### Computed volume per atom and minimum direct gap for crystals that contain iodine

The values in the table are the volume per atom and minimum direct gap of 8 crystals that contain iodine, each calculated with PBE+D3 in CP2K.

```
crystal   structure  volume per atom (Å³)  minimum direct gap (eV)
SrIBr        P4/nmm                  38.5                    3.366
Na3HI2       P4/mmm                  31.9                    3.361
SrCdI2F2       R-3m                  27.3                    2.798
AgI       rock salt                  28.6                    2.380
CdI2           R-3m                  36.9                    2.210
Sr2IN          R-3m                  26.8                    1.910
CdHgI4        P-4m2                  42.0                    1.474
KCuAgI3        Pmm2                  34.3                    1.337
```

In this table, the volume per atom and the minimum direct gap showed no clear relation to each other. The volume per atom hardly separated SrCdI2F2 from Sr2IN (27.3 Å³ against 26.8 Å³). The minimum direct gap did, at 2.798 eV against 1.910 eV.